### Calculated density, formation energy and mean nearest-neighbour distance of crystals that contain scandium

Listed here are 10 crystals that contain scandium together with their density, formation energy and mean nearest-neighbour distance, each value having been calculated at the r2SCAN level in VASP 6.6.1.

```
crystal	density (g/cm³)	formation energy (eV/atom)	mean nearest-neighbour distance (Å)
ScAlO3 (R-3c)	4.2	-3.527	1.91
ScAlN2 (R3m)	3.3	-1.640	1.95
ScGaO3 (Pnma)	5.4	-2.950	1.99
Y2ScInO6 (R3)	5.4	-3.372	2.13
Sc3AlInN5 (Cm)	5.2	-1.513	2.14
Sc3AlInN5 (Cmcm)	5.2	-1.504	2.15
Y6Sc4GaInN12 (C2/m)	5.6	-1.658	2.27
Sc2CO (R-3m)	4.1	-2.177	2.28
ScAuGe (P6_3mc)	9.3	-0.801	2.68
ScSb2S4I (P4/mmm)	3.6	-0.684	2.70
```

No clear relation between the mean nearest-neighbour distance and the density appears in this table. For ScAuGe the mean nearest-neighbour distance is 2.68 Å and for ScSb2S4I it is 2.70 Å, nearly the same value, but the density is 9.3 g/cm³ for the former and 3.6 g/cm³ for the latter.